# Results: mean nearest-neighbour distance, formation energy and density of states near the Fermi level of crystals of space group R-3m

In the table, 12 crystals of space group R-3m are listed together with their mean nearest-neighbour distance, formation energy and density of states near the Fermi level, obtained from PBEsol calculations performed in VASP 6.6.1. The column of mean atomic mass is given for reference and follows from the formula alone.

| crystal | mean nearest-neighbour distance (Å) | formation energy (eV/atom) | mean atomic mass (u) | DOS within 0.2 eV of the Fermi level (states/eV per atom) |
|---|---|---|---|---|
| Zr2Hf2NbN5 | 2.231 | −1.8335 | 70.2 | 0.31 |
| AlWN2 | 2.045 | −0.8199 | 59.7 | 0.25 |
| VMoN2 | 2.069 | −0.7367 | 43.7 | 0.81 |
| NbGaS4 | 2.525 | −0.4684 | 48.5 | 0.41 |
| MgZrSb2 | 2.922 | −0.4218 | 89.8 | 0.37 |
| Ir4SiGe | 2.428 | −0.2238 | 144.9 | 0.87 |
| Ta2Mo3 | 2.725 | −0.1714 | 129.9 | 0.48 |
| TaW4 | 2.736 | −0.0804 | 183.3 | 0.39 |
| NaAg4As2 | 2.712 | −0.0494 | 86.3 | 0.30 |
| Sn2CO | 2.417 | 0.1741 | 66.4 | 0.39 |
| Ag5I2N | 2.559 | 0.3294 | 100.9 | 0.19 |
| AgRu | 2.709 | 0.5571 | 104.5 | 1.29 |

Of the crystals listed, MgZrSb2 has the largest mean nearest-neighbour distance, 2.922 Å, and AlWN2 has the smallest mean nearest-neighbour distance, 2.045 Å. The mean atomic masses roughly follow the mean nearest-neighbour distances, with the higher mean atomic masses found mostly among the crystals of larger mean nearest-neighbour distance. A counterexample is MgZrSb2, whose mean nearest-neighbour distance (2.922 Å) is larger than that of Ir4SiGe (2.428 Å) but whose mean atomic mass (89.8 u) is lower than the value for Ir4SiGe (144.9 u). A further exception is found for NbGaS4 and Zr2Hf2NbN5: NbGaS4 has the larger mean nearest-neighbour distance (2.525 Å against 2.231 Å), yet its mean atomic mass is lower than that of Zr2Hf2NbN5 (48.5 u against 70.2 u). Ir4SiGe and Sn2CO have nearly the same mean nearest-neighbour distance (2.428 Å and 2.417 Å) but clearly different mean atomic masses (144.9 u and 66.4 u).